**Table of volume per atom, formation energy and density for crystals of space group P-62m**

The table below lists the volume per atom, formation energy and density of 18 crystals of space group P-62m, calculated with r2SCAN in VASP. Unlike the other columns, the mean atomic mass is taken from the formula rather than from the calculations.

```json
[
  {"crystal": "GaPt2", "volume per atom (Å³)": 14.9, "mean atomic mass (u)": 153, "formation energy (eV/atom)": -0.494, "density (g/cm³)": 17.1},
  {"crystal": "TiOsP", "volume per atom (Å³)": 13.9, "mean atomic mass (u)": 90, "formation energy (eV/atom)": -0.914, "density (g/cm³)": 10.7},
  {"crystal": "Sc6VTe2", "volume per atom (Å³)": 22.8, "mean atomic mass (u)": 64, "formation energy (eV/atom)": -0.623, "density (g/cm³)": 4.7},
  {"crystal": "Zr6FeTe2", "volume per atom (Å³)": 21.2, "mean atomic mass (u)": 95, "formation energy (eV/atom)": -0.547, "density (g/cm³)": 7.5},
  {"crystal": "Mg5Cd", "volume per atom (Å³)": 21.7, "mean atomic mass (u)": 39, "formation energy (eV/atom)": -0.044, "density (g/cm³)": 3.0},
  {"crystal": "Ta5VN6", "volume per atom (Å³)": 11.1, "mean atomic mass (u)": 87, "formation energy (eV/atom)": -1.340, "density (g/cm³)": 12.9},
  {"crystal": "W6P5N", "volume per atom (Å³)": 13.8, "mean atomic mass (u)": 106, "formation energy (eV/atom)": -0.255, "density (g/cm³)": 12.7},
  {"crystal": "Sc8Te", "volume per atom (Å³)": 24.5, "mean atomic mass (u)": 54, "formation energy (eV/atom)": -0.330, "density (g/cm³)": 3.7},
  {"crystal": "K5CuSe3", "volume per atom (Å³)": 35.5, "mean atomic mass (u)": 55, "formation energy (eV/atom)": -1.014, "density (g/cm³)": 2.6},
  {"crystal": "ZrMoSi", "volume per atom (Å³)": 16.8, "mean atomic mass (u)": 72, "formation energy (eV/atom)": -0.671, "density (g/cm³)": 7.1},
  {"crystal": "NiPdSi", "volume per atom (Å³)": 12.5, "mean atomic mass (u)": 64, "formation energy (eV/atom)": -0.614, "density (g/cm³)": 8.6},
  {"crystal": "V10Si3Pb3", "volume per atom (Å³)": 15.5, "mean atomic mass (u)": 76, "formation energy (eV/atom)": 0.062, "density (g/cm³)": 8.1},
  {"crystal": "YAlNi", "volume per atom (Å³)": 18.0, "mean atomic mass (u)": 58, "formation energy (eV/atom)": -0.613, "density (g/cm³)": 5.4},
  {"crystal": "CsKS2", "volume per atom (Å³)": 35.8, "mean atomic mass (u)": 59, "formation energy (eV/atom)": -1.114, "density (g/cm³)": 2.7},
  {"crystal": "HfTa5N6", "volume per atom (Å³)": 11.5, "mean atomic mass (u)": 97, "formation energy (eV/atom)": -1.437, "density (g/cm³)": 14.0},
  {"crystal": "Na5Mg", "volume per atom (Å³)": 33.4, "mean atomic mass (u)": 23, "formation energy (eV/atom)": 0.067, "density (g/cm³)": 1.2},
  {"crystal": "YMgPt", "volume per atom (Å³)": 21.2, "mean atomic mass (u)": 103, "formation energy (eV/atom)": -1.036, "density (g/cm³)": 8.0},
  {"crystal": "NaCaP", "volume per atom (Å³)": 22.6, "mean atomic mass (u)": 31, "formation energy (eV/atom)": -0.968, "density (g/cm³)": 2.3}
]
```

Of all entries, CsKS2 has the largest volume per atom, at 35.8 Å³, while Ta5VN6 has the smallest volume per atom, at 11.1 Å³. Where a crystal has a higher density than another, its volume per atom is in most cases smaller. Exceptions exist, such as GaPt2 compared with NiPdSi. The density of GaPt2 (17.1 g/cm³) is higher than that of NiPdSi (8.6 g/cm³), but its volume per atom (14.9 Å³) is larger than 12.5 Å³. The higher density of GaPt2 compared with NiPdSi is due to its heavier atoms (153 u on average, against 64 u). This outweighs the larger volume per atom of GaPt2, because density is mean atomic mass over volume per atom.